# Crystals that contain oxygen, densities of states near the Fermi level

This table lists the densities of states near the Fermi level of 7 crystals that contain oxygen, which I calculated with LDA in Quantum ESPRESSO. Before these calculations, the crystal structures were relaxed with PBEsol. The mean atomic mass follows from the chemical formula alone, so it is not a computed result.

```
crystal,structure,mean atomic mass (u),DOS within 0.2 eV of the Fermi level (states/eV per atom)
Sr2NbPbO6,P4/mmm,57.1,0.1
Ba2PdO3,Immm,71.5,0.2
CuAgO4,Amm2,39.2,0.7
CdCoO2,P3m1,50.8,0.9
CuAuO4,Amm2,54.1,0.6
TaWO4,Cmmm,71.5,0.4
CuO,P4_2/mnm,39.8,1.0
```

Of all the crystals here, CuO has the highest density of states near the Fermi level (1.0 states/eV per atom) and Sr2NbPbO6 the lowest density of states near the Fermi level (0.1 states/eV per atom). I see a tendency for crystals with a higher mean atomic mass to have a lower density of states near the Fermi level, with some exceptions. Against this tendency, the density of states near the Fermi level of TaWO4 (0.4 states/eV per atom) is higher than that of Sr2NbPbO6 (0.1 states/eV per atom), although TaWO4 has a higher mean atomic mass (71.5 u against 57.1 u). Of the crystals in the table, 3 contain copper. Their mean density of states near the Fermi level is 0.8 states/eV per atom, while the others average 0.4 states/eV per atom.